Crystals of space group Fm-3m: maximum zone-centre phonon frequency without LO shift, minimum optical phonon frequency, volume per atom and band gap

Ran 15 crystals of space group Fm-3m in the unnamed plane-wave code with r2SCAN. The table lists the resulting maximum zone-centre phonon frequency without LO shift, minimum optical phonon frequency, volume per atom and band gap.

<table>
<tr><th>crystal</th><th>max. phonon at Γ, no LO shift (cm⁻¹)</th><th>min. optical phonon at Γ (cm⁻¹)</th><th>volume per atom (Å³)</th><th>band gap (eV)</th></tr>
<tr><td>Zr3Sn</td><td>180</td><td>122</td><td>22.122</td><td>0.0</td></tr>
<tr><td>Cs2LiLaF6</td><td>439</td><td>74</td><td>18.084</td><td>7.4</td></tr>
<tr><td>Ca6SiBiN2</td><td>418</td><td>63</td><td>22.571</td><td>0.0</td></tr>
<tr><td>Cs2SnF6</td><td>559</td><td>54</td><td>21.399</td><td>6.8</td></tr>
<tr><td>Cs2PtCl6</td><td>331</td><td>52</td><td>30.682</td><td>2.3</td></tr>
<tr><td>Cs2YAgF6</td><td>495</td><td>41</td><td>19.607</td><td>3.9</td></tr>
<tr><td>Cs2ZrBr6</td><td>223</td><td>30</td><td>36.901</td><td>3.2</td></tr>
<tr><td>Cs2LiLaCl6</td><td>275</td><td>27</td><td>30.862</td><td>5.2</td></tr>
<tr><td>Cs2AlCuBr6</td><td>244</td><td>−39</td><td>29.372</td><td>0.5</td></tr>
<tr><td>Ba2HfTiSe6</td><td>271</td><td>−104</td><td>27.129</td><td>0.0</td></tr>
<tr><td>Sr2MgBiO6</td><td>719</td><td>−127</td><td>13.598</td><td>0.0</td></tr>
<tr><td>Ba2TaBiO6</td><td>809</td><td>−127</td><td>15.933</td><td>3.0</td></tr>
<tr><td>K2TaNbO6</td><td>911</td><td>−139</td><td>12.735</td><td>2.2</td></tr>
<tr><td>Ca2MgTeO6</td><td>854</td><td>−215</td><td>11.796</td><td>3.8</td></tr>
<tr><td>MgCd2TeO6</td><td>871</td><td>−311</td><td>11.668</td><td>0.6</td></tr>
</table>

Maximum zone-centre phonon frequency without LO shift and volume per atom tend to move in opposite directions here. There are exceptions. Cs2PtCl6 is an exception with respect to Zr3Sn. Its maximum zone-centre phonon frequency without LO shift is higher (331 cm⁻¹ against 180 cm⁻¹), but its volume per atom is larger (30.682 Å³ against 22.122 Å³). Cs2ZrBr6 has the largest volume per atom in the table, 36.901 Å³. MgCd2TeO6 has the smallest, 11.668 Å³. Reading the phonon table: negative entries mark imaginary frequencies. Where one appears, the structure is not stable in this form.